The following table gathers calculated minimum direct gap, mean nearest-neighbour distance and density for 11 crystals of two elements. The calculations were performed in GPAW 26.7.0 at the LDA level.

\begin{tabular}{lrrrr}
\hline
crystal & structure & minimum direct gap (eV) & mean nearest-neighbour distance (Å) & density (g/cm³) \\
\hline
SiS2 & P3\_221 & 2.269 & 2.1353 & 2.5 \\
SiO2 & fluorite & 1.798 & 1.9589 & 4.3 \\
SiC3 & P-4m2 & 1.691 & 1.6756 & 3.4 \\
Cu2Se & Pn-3m & 1.684 & 2.2007 & 5.2 \\
BSb & wurtzite & 1.490 & 2.2331 & 6.4 \\
SnO2 & Pa-3 & 1.311 & 2.0635 & 7.8 \\
LaAs & zinc blende & 1.276 & 2.8864 & 4.8 \\
AgI & wurtzite & 1.088 & 2.7560 & 6.0 \\
PtAs2 & Pa-3 & 1.050 & 2.4345 & 10.9 \\
Si11Sn & R3 & 0.789 & 2.3522 & 2.9 \\
Al4Ge & R-3m & 0.646 & 2.4694 & 2.4 \\
\hline
\end{tabular}

There is a general tendency for the minimum direct gap to be smaller in those crystals whose mean nearest-neighbour distance is larger. Compare LaAs with Si11Sn. With 2.8864 Å against 2.3522 Å, LaAs has a larger mean nearest-neighbour distance, yet its minimum direct gap of 1.276 eV is larger than the 0.789 eV of Si11Sn. If one separates the 4 crystals that contain silicon from the others, the mean minimum direct gap is 1.637 eV in the first group and 1.221 eV in the second. The extremes of minimum direct gap are found in SiS2 (2.269 eV) and Al4Ge (0.646 eV).